**Maximum zone-centre phonon frequency without LO shift, minimum optical phonon frequency and mean nearest-neighbour distance across crystals of two elements**

This table gathers the maximum zone-centre phonon frequency without LO shift, minimum optical phonon frequency and mean nearest-neighbour distance of 8 crystals of two elements, all computed at the GFN1-xTB level with tblite.

```
crystal          max. phonon at Γ, no LO shift (cm⁻¹)  min. optical phonon at Γ (cm⁻¹)  mean nearest-neighbour distance (Å)
Si3Sn (P-3m1)                                     456                             34.9                                2.437
Si2Sn3 (R3m)                                      480                             18.0                                2.570
Ge11Pb (P3m1)                                     229                             23.9                                2.524
Ge7Pb (P3m1)                                      224                             27.8                                2.526
PtRu7 (Fmm2)                                      186                             55.9                                2.694
Si7Sn (R3)                                        462                             66.3                                2.433
LiC6 (P6/mmm)                                    1396                            192.2                                1.568
V2C (CdI2 type)                                   424                            148.4                                2.060
```

The largest mean nearest-neighbour distance in the table belongs to PtRu7 (2.694 Å), the smallest to LiC6 (1.568 Å). Where the mean nearest-neighbour distance is larger, the minimum optical phonon frequency is generally lower. One departure from the rule concerns PtRu7 and Ge11Pb. Although PtRu7 has the larger mean nearest-neighbour distance (2.694 Å, compared with 2.524 Å), its minimum optical phonon frequency of 55.9 cm⁻¹ is higher than the 23.9 cm⁻¹ of Ge11Pb.